Here we collect calculated values of the minimum optical phonon frequency, elastic constant C44, Young's modulus and Debye temperature for 11 crystals of space group R3m. Every value comes from MACE-MPA-0 calculations run in MACE.

```
crystal	min. optical phonon at Γ (cm⁻¹)	C44 (GPa)	Young's modulus (GPa)	elastic Debye temperature (K)
HfTa2MoC4	70.1	229.9	502.4	587
HfWSnC	71.6	56.5	166.8	294
MgGeN2	147.0	46.6	163.9	562
Al2CuAg	71.7	32.6	81.8	301
Zn3Cu2O5	39.0	17.5	72.0	316
CaZrPI	73.1	23.0	62.8	258
InBSbN	65.2	17.4	59.1	244
CsScPBr	52.3	15.1	39.5	210
Sb7As	45.8	12.7	37.3	160
MgHgTeSe	38.5	10.6	36.7	165
Li2Ag	124.1	7.0	24.2	196
```

The elastic constant C44 ranges from 7.0 GPa for Li2Ag up to 229.9 GPa for HfTa2MoC4. There is a tendency, rather than a strict rule, for a higher Young's modulus to accompany a higher elastic constant C44. Compare Zn3Cu2O5 with CaZrPI. The Young's modulus is 72.0 GPa for Zn3Cu2O5 and 62.8 GPa for CaZrPI, so Zn3Cu2O5 has the higher Young's modulus, but its elastic constant C44 is lower: 17.5 GPa against 23.0 GPa. These results do not tell us which of the crystals can be made. Some of them exist only on paper.